### Calculated outward shift of the neighbours and maximum shift of a host atom of point defects in crystals that contain silicon

16 point defects in crystals that contain silicon listed. Their outward shift of the neighbours and maximum shift of a host atom were calculated with LDA, run in GPAW.

\begin{tabular}{lrrrr}
\hline
crystal & crystal structure & defect & mean outward shift of neighbours (Å) & max. shift of a host atom (Å) \\
\hline
Si2GeSn & Pmm2 & Sn-on-Si antisite (next to 2 Si and 2 Sn), +2\% biaxial strain in the (001) plane, cell of 32 atoms & 0.161 & 0.16 \\
Si3Ge4Sn & P-43m & Sn-on-Ge antisite, cell of 32 atoms & 0.127 & 0.13 \\
Si3As4 & P-43m & As-on-Si antisite, cell of 28 atoms & 0.125 & 0.14 \\
Si3H & – & H vacancy, sheet, cell of 31 atoms & 0.054 & 0.05 \\
SiGe & P3m1 & Ge-on-Si antisite (site 1 of 6), cell of 48 atoms & 0.033 & 0.04 \\
Si4GeC & Imm2 & C vacancy, cell of 29 atoms & 0.000 & 0.32 \\
Ta2Si & I4/mcm & Ta vacancy, cell of 23 atoms & -0.021 & 0.17 \\
SiGe9 & R3m & Si-on-Ge antisite (site 5 of 9), cell of 30 atoms & -0.037 & 0.04 \\
GaSiGe2 & P1 & Ga vacancy (next to 3 Ga, 4 Ge and 3 Si), cell of 31 atoms & -0.041 & 0.23 \\
Si5SnC6 & P3m1 & Sn vacancy, cell of 47 atoms & -0.047 & 0.16 \\
RuSi & P2\_13 & Ru vacancy, cell of 31 atoms & -0.066 & 0.16 \\
CrCo2Si & Heusler & Co vacancy, cell of 31 atoms & -0.103 & 0.17 \\
Si2GeN4 & Pm & N vacancy (site 2 of 8), cell of 27 atoms & -0.105 & 0.29 \\
SiGe7 & R3 & Ge vacancy (site 2 of 3), cell of 31 atoms & -0.421 & 0.96 \\
Si4Ge3Sn & Pmm2 & Ge vacancy (next to 2 Ge and 2 Sn), cell of 31 atoms & -0.469 & 0.59 \\
SiGe3Se4S4 & P1 & Ge vacancy (site 1 of 3), cell of 35 atoms & -0.550 & 1.63 \\
\hline
\end{tabular}

Outward shift of the neighbours and maximum shift of a host atom tend to move in opposite directions here. There are exceptions. Not all pairs follow. For the Sn-on-Si antisite in Si2GeSn, outward shift of the neighbours is 0.161 Å and maximum shift of a host atom is 0.16 Å. For the Si-on-Ge antisite in SiGe9, outward shift of the neighbours is -0.037 Å and maximum shift of a host atom is 0.04 Å. So the larger outward shift of the neighbours comes with the larger maximum shift of a host atom here. The Sn-on-Si antisite in Si2GeSn has the largest outward shift of the neighbours in the table, 0.161 Å. The Ge vacancy in SiGe3Se4S4 has the smallest, -0.550 Å.